Here I collect 9 films that contain barium and give their surface energy and minimum direct gap, each calculated with PBEsol using Quantum ESPRESSO.

```
crystal         crystal structure   film  surface energy (J/m²)  minimum direct gap (eV)
BaLi4P2(110)             I4_1/amd  8.2 Å                   0.79                    0.212
BaPbO3(100)                I4/mcm  9.0 Å                   0.81                    0.499
BaSrCuO3(010)                Imm2  8.1 Å                   0.78                    0.729
Ba2Sr2P2O(100)             I4/mmm  4.8 Å                   0.57                    0.825
BaS(110)                rock salt  6.8 Å                   0.79                    1.179
Ba2ZnO3(001)                 C2/c  6.2 Å                   0.79                    2.230
Ba2HF3(11-20)                 R3m  6.6 Å                   0.45                    3.157
BaHCl(100)                 P4/nmm  8.7 Å                   0.47                    3.525
BaWO4(001)                 I4_1/a  6.3 Å                   0.37                    4.676
```

A larger minimum direct gap usually goes with a lower surface energy here. Compare BaS(110) with BaSrCuO3(010). Although BaS(110) has the larger minimum direct gap, 1.179 eV against 0.729 eV, its surface energy of 0.79 J/m² is higher than that of BaSrCuO3(010), 0.78 J/m². I find the highest surface energy for BaPbO3(100), 0.81 J/m², and the lowest for BaWO4(001), 0.37 J/m².